Calculations with r2SCAN+rVV10 in VASP supply the maximum atomic spin moments of the 16 crystals of three elements gathered in the following table. Prior to the calculations, PBEsol was used to relax the crystal structures. Only the mean atomic mass was not calculated, since it follows directly from the formula.

```
crystal            max. spin moment of an atom (μB)  mean atomic mass (u)
TlFeCo2 (Heusler)                               3.0                    95
LaCeMg2 (Heusler)                               1.0                    82
CeFeSi (P4/nmm)                                 0.5                    75
MnFe6Pt (P4/mmm)                                3.4                    73
Ba3FeN3 (P6_3/m)                                1.7                    73
GdYSi4 (I-4m2)                                  6.8                    60
Fe2AsCl (P-6m2)                                 2.8                    56
Ba3Mn2O8 (R-3m)                                 1.7                    50
HfVO4 (Pmn2_1)                                  1.0                    49
FeCoB (Fmmm)                                    2.3                    42
Fe3NiB4 (Pmn2_1)                                1.7                    34
LiFeS2 (P-3m1)                                  1.2                    32
LaGdB12 (Fm-3m)                                 6.7                    30
NaMnO2 (P-1)                                    3.6                    27
Na2MnF4 (I4/mmm)                                4.6                    25
VSiO4 (I4_1md)                                  1.0                    24
```

With 6.8 μB, GdYSi4 has the largest maximum atomic spin moment in the table, and CeFeSi has the smallest, at 0.5 μB. No clear connection between the mean atomic mass and the maximum atomic spin moment appears in these data.